## Computed lattice parameter c and density of selected crystals of space group I4_1/a that contain selenium

The lattice parameter c and density of 8 crystals of space group I4_1/a that contain selenium were obtained from PET-OMAD-S calculations performed with UPET and are collected in the table.

```
crystal,c (Å),density (g/cm³)
BaMoSe4,17.1893,4.992
SrWSe4,16.2905,5.691
WPbSe4,16.2452,7.017
CaMoSe4,15.7035,4.764
HfSnSe4,13.7194,7.121
ZrHfSe4,13.4274,6.873
WAsSe4,12.5332,7.460
CaSeO4,11.5849,4.126
```

From the values obtained, no clear connection between the density and the lattice parameter c is found.